Calculated values of bulk modulus, formation energy and volume per atom are given below for 8 crystals of space group Pm. All were obtained with PBEsol using VASP.

```
crystal      bulk modulus (GPa)  formation energy (eV/atom)  volume per atom (Å³)
YScAlGaN4                148.88                      -1.302                 13.14
Mg2ZnCdS3O                72.68                      -1.261                 19.53
MgZn2CdSe4                56.16                      -0.761                 24.73
Zn4TeSeS2                 65.49                      -0.621                 22.12
Mg2ZnCdTe4                40.56                      -0.589                 32.17
MgHg3Se4                  49.75                      -0.439                 28.30
AlGa3Sb2As2               60.45                      -0.216                 25.56
Hg4TeSeS2                 51.02                      -0.149                 28.49
```

Where the bulk modulus is higher, the volume per atom is, as a rule, smaller. Against this trend, the volume per atom of AlGa3Sb2As2 (25.56 Å³) is larger than that of MgZn2CdSe4 (24.73 Å³), even though the bulk modulus of AlGa3Sb2As2 (60.45 GPa) is higher than that of MgZn2CdSe4 (56.16 GPa). The 3 crystals that contain tellurium have a mean volume per atom of 27.59 Å³, the others one of 22.25 Å³.